### Comparing refractive indices at 193 nm across crystals that contain magnesium

For 9 crystals that contain magnesium, the refractive indices at 193 nm were calculated with WC. The calculations were done in Elk. The table shows the results. These calculations start from structures that had already been relaxed with HSE06. The mean atomic mass is not a calculated result. It follows directly from the chemical formula.

| crystal | structure | mean atomic mass (u) | refractive index at 193 nm |
|---|---|---|---|
| Mg4ZnHgAs4 | P3m1 | 66.3 | 0.89 |
| Mg2SiSnAs4 | I-4 | 61.9 | 1.22 |
| Mg2ZnAs2 | P3m1 | 52.8 | 0.91 |
| MgSiAs2 | I-42d | 50.6 | 1.29 |
| MgAs2P2 | P2_1/c | 47.2 | 1.46 |
| Mg3ZnSe2S2 | Cmm2 | 45.0 | 2.20 |
| Mg3ZnS4 | P-43m | 33.3 | 2.09 |
| MgP4 | P2_1/c | 29.6 | 1.69 |
| MgO | rock salt | 20.2 | 2.06 |

The refractive index at 193 nm and the mean atomic mass seem to move in opposite directions. There may be exceptions to this. The trend does not hold for Mg3ZnSe2S2 and MgP4. Mg3ZnSe2S2 has a refractive index at 193 nm of 2.20, while MgP4 has 1.69. However, Mg3ZnSe2S2 has a mean atomic mass of 45.0 u, which is higher than the 29.6 u of MgP4.